The density and volume per atom shown here for 8 crystals of two elements come from PBEsol+D4 calculations run in Quantum ESPRESSO. No calculation is involved in the mean atomic mass, which is taken from the formula.

```
crystal,structure,mean atomic mass (u),density (g/cm³),volume per atom (Å³)
SiC,P6_3mc,20,3.3,10.22
PbO,P4/nmm,112,9.8,18.94
NbTe2,CdI2 type,116,7.8,24.59
SnTe,rock salt,123,6.8,30.01
TiAs,NiAs type,61,6.0,16.88
CuPt,R-3m,129,16.3,13.16
MgS,rock salt,28,2.8,17.02
MnPt3,Cu3Au type,160,18.7,14.23
```

In these data, volume per atom and mean atomic mass do not appear to be related in any clear way. The largest volume per atom in the table belongs to SnTe (30.01 Å³), the smallest to SiC (10.22 Å³).